The table below lists the band gap, density of states near the Fermi level and density of 16 crystals that contain barium, calculated with PBEsol in Quantum ESPRESSO.

| crystal | structure | band gap (eV) | DOS within 0.2 eV of the Fermi level (states/eV per atom) | density (g/cm³) |
|---|---|---|---|---|
| BaHgP | P6_3/mmc | 0.0 | 0.8 | 7.51 |
| BaO2 | fluorite | 0.0 | 3.0 | 4.92 |
| BaSrSi4 | I-4m2 | 0.0 | 0.3 | 4.00 |
| BaMoS3 | P6_3/mmc | 0.0 | 0.4 | 5.00 |
| BaAlCuH6 | F-43m | 0.0 | 0.1 | 3.79 |
| BaHf3O6 | P4/mmm | 0.0 | 0.5 | 9.45 |
| Ba2ScSnO6 | Fm-3m | 0.0 | 0.8 | 6.24 |
| BaSn2Sb2 | P-3m1 | 0.0 | 0.6 | 6.04 |
| Ba6In2NF | Fm-3m | 0.0 | 0.9 | 5.42 |
| BaPd2AsP | P4mm | 0.0 | 0.4 | 7.32 |
| BaMnAu2 | P4/mmm | 0.0 | 0.7 | 11.15 |
| BaNbS3 | P6_3/mmc | 0.0 | 0.3 | 4.83 |
| Ba2NiPtS6 | P3m1 | 0.0 | 0.1 | 5.53 |
| BaPd2 | cubic Laves | 0.0 | 0.3 | 9.36 |
| BaZn2Ni | R3m | 0.0 | 0.7 | 6.25 |
| BaSrNb2O6 | P4/mmm | 0.0 | 0.3 | 6.34 |

Within this set, the density of states near the Fermi level offers no reliable guide to the density. BaMnAu2 shows the highest density in the set, 11.15 g/cm³, while the lowest density, 3.79 g/cm³, is found for BaAlCuH6.

These calculations do not indicate whether each crystal can be produced. Some of the crystals considered exist only on paper.